### Crystals of space group I4/mmm: density and volume per atom

For 9 crystals of space group I4/mmm we calculated density and volume per atom with PBE, using VASP, and collected the results in the table. Unlike the other columns, the mean atomic mass comes from the formula and was not calculated.

| crystal | mean atomic mass (u) | density (g/cm³) | volume per atom (Å³) |
|---|---|---|---|
| RbN | 49.7 | 2.90 | 28.5 |
| Rb3Zn | 80.4 | 2.06 | 64.8 |
| Sc3B2N | 28.4 | 2.83 | 16.7 |
| Zr3AlN4 | 44.6 | 6.46 | 11.5 |
| PtSe2 | 117.7 | 9.62 | 20.3 |
| InSb | 118.3 | 6.58 | 29.9 |
| NbP3 | 46.5 | 5.21 | 14.8 |
| BAs | 42.9 | 3.91 | 18.2 |
| Sc3Re | 80.3 | 6.80 | 19.6 |

The largest volume per atom in the table belongs to Rb3Zn, at 64.8 Å³. At the other end is Zr3AlN4, with 11.5 Å³. In most pairs, the crystal with the larger volume per atom also has the higher mean atomic mass. The tendency does not hold for Sc3B2N and Zr3AlN4. The volume per atom of Sc3B2N is larger, at 16.7 Å³ against 11.5 Å³, but its mean atomic mass is lower: 28.4 u against 44.6 u.